## Maximum atomic spin moment and gap between filled and empty levels for a set of point defects in crystals that contain selenium

We consider here 7 point defects in crystals that contain selenium, whose maximum atomic spin moment and gap between filled and empty levels were computed with HSE06 in VASP and are listed in the table that follows. The geometries used here are those obtained from an earlier relaxation with PBEsol.

| crystal | crystal structure | defect | max. spin moment of an atom (μB) | gap between filled and empty levels (eV) |
|---|---|---|---|---|
| RbLiSe | P4/nmm | H interstitial, cell of 25 atoms | 0.3 | 0.886 |
| RbAuSe | Cmcm | Au vacancy, +1.5% biaxial strain in the (001) plane, cell of 23 atoms | 0.1 | 0.000 |
| Sb4Se5S | – | Se vacancy (site 1 of 3), sheet, cell of 19 atoms | 0.0 | 0.072 |
| WMo2Se6 | – | Mo-on-Se antisite (next to 2 Mo and 1 W), sheet, cell of 27 atoms | 2.0 | 1.306 |
| Sn2SeS3 | R-3m | Bi-doped, cell of 24 atoms | 0.3 | 0.000 |
| CdSe | zinc blende | 25% Mn | 4.5 | 1.492 |
| Sn3Se5S | – | Bi-doped, sheet, cell of 27 atoms | 0.2 | 0.047 |

The maximum atomic spin moment and the gap between filled and empty levels broadly rise together: where the one is larger, the other is usually larger as well. The tendency does not hold for Bi-doped Sn2SeS3 and the Se vacancy in Sb4Se5S. Although the maximum atomic spin moment of Bi-doped Sn2SeS3 is larger (0.3 μB as against 0.0 μB), its gap between filled and empty levels of 0.000 eV is smaller than the 0.072 eV of the Se vacancy in Sb4Se5S. Those crystals that contain sulfur, 3 in number, average 0.040 eV in gap between filled and empty levels, whereas the rest average 0.921 eV.